Using VASP with PBE, the minimum direct gap, ionisation energy and mean nearest-neighbour distance were calculated for 14 films that contain silicon, and the results are collected in the table below.

| crystal | crystal structure | film | minimum direct gap (eV) | ionisation energy (eV) | mean nearest-neighbour distance (Å) |
|---|---|---|---|---|---|
| Si2SeC2O7(010) | – | 8 Å, Se at the surface | 2.4 | 5.971 | 1.47 |
| MgSiO3(001) | Pnma | 7.2 Å | 3.2 | 6.652 | 1.82 |
| SiSnC2(110) | I-42d | 6.7 Å | 0.6 | 4.987 | 1.91 |
| ZrSiO4(100) | I-4m2 | 7.5 Å | 3.4 | 5.797 | 1.81 |
| SiO2(001) | P4_32_12 | 5.3 Å | 3.4 | 7.945 | 1.58 |
| Si3F(111) | – | 10 Å, H-capped, F at the surface | 1.3 | 6.665 | 2.00 |
| Si3C(11-20) | R3m | 3.4 Å | 1.1 | 5.014 | 1.91 |
| Sc2Si2O7(110) | C2/m | 15.4 Å | 4.0 | 7.149 | 1.72 |
| TiSiC2(11-20) | R3m | 9.6 Å | 0.9 | 4.222 | 1.90 |
| SiSe2(110) | I-42d | 8.0 Å | 1.9 | 6.164 | 2.23 |
| Cd2Si2SbAs3(11-20) | – | 8 Å, Sb at the surface | 0.4 | 4.670 | 2.45 |
| Mg2Si(110) | – | 11 Å, Mg at the surface | 0.4 | 3.959 | 2.72 |
| CdSiAs2(11-20) | – | 8 Å, As at the surface | 0.5 | 4.868 | 2.41 |
| Si2Ge3O10(001) | – | 7 Å, Si at the surface | 0.6 | 7.561 | 1.77 |

On the whole, the mean nearest-neighbour distance tends to be smaller where the minimum direct gap is larger. SiSe2(110) departs from this tendency: its minimum direct gap is larger than that of Si2Ge3O10(001) (1.9 eV against 0.6 eV), yet its mean nearest-neighbour distance is larger (2.23 Å against 1.77 Å). Another case that does not fit is the comparison of ZrSiO4(100) with Si2SeC2O7(010). Here ZrSiO4(100) reaches a larger minimum direct gap of 3.4 eV, compared with 2.4 eV for Si2SeC2O7(010), and yet its mean nearest-neighbour distance of 1.81 Å is larger than the 1.47 Å of Si2SeC2O7(010). If the table is split, the 6 crystals that contain oxygen give a mean minimum direct gap of 2.8 eV, and the remaining crystals give 0.9 eV.